### Calculated density of states near the Fermi level and volume per atom of crystals of space group Pmm2 that contain nitrogen

We calculated the density of states near the Fermi level and volume per atom of 10 crystals of space group Pmm2 that contain nitrogen with PBEsol as implemented in SIESTA 5.4.2, and the values are collected in the table. The mean atomic mass was not calculated but followed directly from the formula of each crystal. Not all of the crystals considered here are known to be accessible in practice, since some exist only on paper, and calculations of this kind do not settle the question.

\begin{tabular}{lrrr}
\hline
crystal & DOS within 0.2 eV of the Fermi level (states/eV per atom) & volume per atom (Å³) & mean atomic mass (u) \\
\hline
TiVN2 & 0.780 & 9.01 & 32 \\
WMoN2 & 0.512 & 10.04 & 77 \\
TaWN2 & 0.385 & 10.38 & 98 \\
HfTi2NbN4 & 0.382 & 10.25 & 53 \\
TaNbCN & 0.376 & 10.85 & 75 \\
AlGaSbN & 0.302 & 18.49 & 58 \\
GaInAsN & 0.235 & 19.00 & 68 \\
AlGa3Sb3N & 0.139 & 23.32 & 77 \\
TaNbN2 & 0.066 & 10.66 & 75 \\
AlGa3As3N & 0.036 & 19.44 & 59 \\
\hline
\end{tabular}

Crystals with a larger volume per atom generally had a lower density of states near the Fermi level, although the trend was not strict. For AlGaSbN and TaNbN2, the relation was reversed: AlGaSbN had the larger volume per atom (18.49 Å³, compared with 10.66 Å³), yet its density of states near the Fermi level (0.302 states/eV per atom) was higher than that of TaNbN2 (0.066 states/eV per atom). The mean volume per atom was 20.06 Å³ among the 4 crystals that contain gallium and 10.20 Å³ among those that did not. Of the crystals in the table, AlGa3Sb3N had the largest volume per atom (23.32 Å³) and TiVN2 the smallest volume per atom (9.01 Å³).